Computed formation energy and lattice parameter a for crystals with the cubic perovskite structure

The table below lists the formation energy and lattice parameter a of 9 crystals with the cubic perovskite structure, calculated with optB88-vdW in SIESTA 5.4.2.

| crystal | formation energy (eV/atom) | a (Å) |
|---|---|---|
| SrHfO3 | -3.782 | 4.133 |
| KCdCl3 | -1.697 | 5.231 |
| LaGaO3 | -2.930 | 3.921 |
| SrTiO3 | -3.636 | 3.931 |
| KHgCl3 | -1.446 | 5.326 |
| BaSnO3 | -2.565 | 4.201 |
| KPbCl3 | -1.685 | 5.671 |
| SrZrO3 | -3.700 | 4.166 |
| TaPbO3 | -2.457 | 4.077 |

The formation energy ranges from -3.782 eV/atom for SrHfO3 to -1.446 eV/atom for KHgCl3. The lattice parameter a and the formation energy tend to increase together: crystals with a larger lattice parameter a mostly show a higher formation energy. SrHfO3 departs from this tendency: its lattice parameter a is larger than that of LaGaO3 (4.133 Å against 3.921 Å), yet its formation energy is lower (-3.782 eV/atom against -2.930 eV/atom). In lattice parameter a, SrHfO3 and BaSnO3 are almost equal, at 4.133 Å and 4.201 Å. In formation energy, by contrast, they differ distinctly, at -3.782 eV/atom and -2.565 eV/atom. As one element is replaced by its heavier group neighbours (SrTiO3 -3.636 eV/atom, SrZrO3 -3.700 eV/atom, SrHfO3 -3.782 eV/atom), the formation energy declines steadily. The mean formation energy is -3.706 eV/atom for the 3 crystals that contain strontium and -2.130 eV/atom for those that do not.